**Computed work function, surface energy and mean nearest-neighbour distance of films that contain tantalum**

Here we have 13 films that contain tantalum. Their work function, surface energy and mean nearest-neighbour distance were computed with PBE, using VASP.

```
crystal        crystal structure    film  work function (eV)  surface energy (J/m²)  mean nearest-neighbour distance (Å)
TaW(010)                    Cmmm  18.5 Å               4.753                  2.723                                2.773
TaWMo(010)                  Fmm2   9.2 Å               4.642                  2.789                                2.735
TaWO4(010)                  Cmmm  10.6 Å               4.603                  1.375                                1.985
Ta3Co2Mo(110)               Fmm2   6.4 Å               4.387                  2.816                                2.504
TaNbTeC(100)                Imm2   8.0 Å               4.338                  0.954                                2.313
TaRuN(100)                P4/nmm   4.5 Å               4.329                  2.670                                2.053
Ta2NbC3(001)                Immm   4.8 Å               4.209                  3.450                                2.186
TaMoN(100)                P4/nmm   4.6 Å               4.105                  3.053                                2.059
TiTaSi4(110)                F222   4.2 Å               4.083                  1.931                                2.514
TaN(10-10)                 P-62m  15.1 Å               3.862                  3.266                                2.048
TaNb2C3(001)                Immm  19.0 Å               3.833                  2.975                                2.198
TiTaSi2(100)                Immm   3.6 Å               3.661                  2.035                                2.552
ZrTaC2(110)               P4/mmm   9.2 Å               3.439                  1.392                                2.215
```

- Knowing the mean nearest-neighbour distance of a crystal here tells you little about its work function.
- The work function runs from 3.439 eV for ZrTaC2(110) up to 4.753 eV for TaW(010).
- A mean work function of 4.666 eV holds for the 3 crystals that contain tungsten, while the rest average 4.025 eV.